Calculated lattice parameter a and density for crystals of space group F-43m that contain germanium

All values in the table are calculated results: the lattice parameter a and density of 9 crystals of space group F-43m that contain germanium, obtained with SevenNet-l3i5 in SevenNet.

```
crystal     a (Å)  density (g/cm³)
SiGeO4      7.717              2.4
HfGeO4      8.503              3.4
CsRbGeF6    8.976              3.7
AlFe4GeO8   8.464              4.9
TaFeGePbO6  7.986              8.0
VFeCoGe     5.759              8.3
VFeNiGe     5.755              8.3
MnCoNiGe    5.757              8.5
VFeIrGe     5.959             11.7
```

Crystals with a larger lattice parameter a mostly have a lower density. This does not hold for VFeIrGe and VFeNiGe, though: the lattice parameter a of VFeIrGe is larger (5.959 Å compared with 5.755 Å), yet its density is higher than that of VFeNiGe (11.7 g/cm³ compared with 8.3 g/cm³). CsRbGeF6 compared with SiGeO4 does not follow the tendency either. With 8.976 Å against 7.717 Å, CsRbGeF6 has the larger lattice parameter a, yet CsRbGeF6 has a density of 3.7 g/cm³, which is higher than the 2.4 g/cm³ we got for SiGeO4. The lattice parameter a ranges from 5.755 Å for VFeNiGe up to 8.976 Å for CsRbGeF6. The 3 crystals that contain vanadium have a mean lattice parameter a of 5.824 Å, compared with 7.901 Å for the others.